The values of Poisson's ratio, formation energy and Debye temperature in this table are calculated, not measured. They come from PBE runs in CP2K for 6 crystals that contain oxygen.

```
crystal	structure	Poisson's ratio	formation energy (eV/atom)	elastic Debye temperature (K)
Ag2O	Pn-3m	0.468	-0.0717	103.88
SiPbO4	F-43m	0.446	-1.3992	187.58
CdO	zinc blende	0.408	-0.9969	222.17
LaLuO3	P6_3/mmc	0.303	-3.4346	372.46
WO3	ReO3 type	0.267	-2.2096	595.18
NaLiTaNbO6	R3	0.255	-2.6206	442.69
```

- Sorting by formation energy roughly sorts by Poisson's ratio in the same direction. The match is not exact.
- CdO has a higher formation energy than SiPbO4, at -0.9969 eV/atom against -1.3992 eV/atom. Yet its Poisson's ratio is lower, at 0.408 against 0.446.
- Ag2O has the highest formation energy in the table, at -0.0717 eV/atom. LaLuO3 has the lowest, at -3.4346 eV/atom.